This entry holds the lattice parameter c, lattice parameter b and volume per atom of 6 crystals of space group Pmn2_1 that contain arsenic, as calculated with PBEsol in CP2K.

<table>
<tr><th>crystal</th><th>c (Å)</th><th>b (Å)</th><th>volume per atom (Å³)</th></tr>
<tr><td>AlSbAs2</td><td>5.327</td><td>10.3737</td><td>27.67</td></tr>
<tr><td>AlInAs2</td><td>5.915</td><td>8.3915</td><td>26.01</td></tr>
<tr><td>In2SbAs</td><td>6.319</td><td>9.0233</td><td>32.11</td></tr>
<tr><td>Ga2AsP</td><td>6.468</td><td>6.8038</td><td>21.61</td></tr>
<tr><td>Al2AsP</td><td>6.491</td><td>6.8510</td><td>21.99</td></tr>
<tr><td>In2AsP</td><td>6.969</td><td>7.3555</td><td>27.17</td></tr>
</table>

Crystals with a larger volume per atom tend to have a larger lattice parameter b as well, though not in every case. In2SbAs and AlSbAs2 go against this tendency. In2SbAs has the larger volume per atom (32.11 Å³ against 27.67 Å³), yet its lattice parameter b is smaller (9.0233 Å against 10.3737 Å).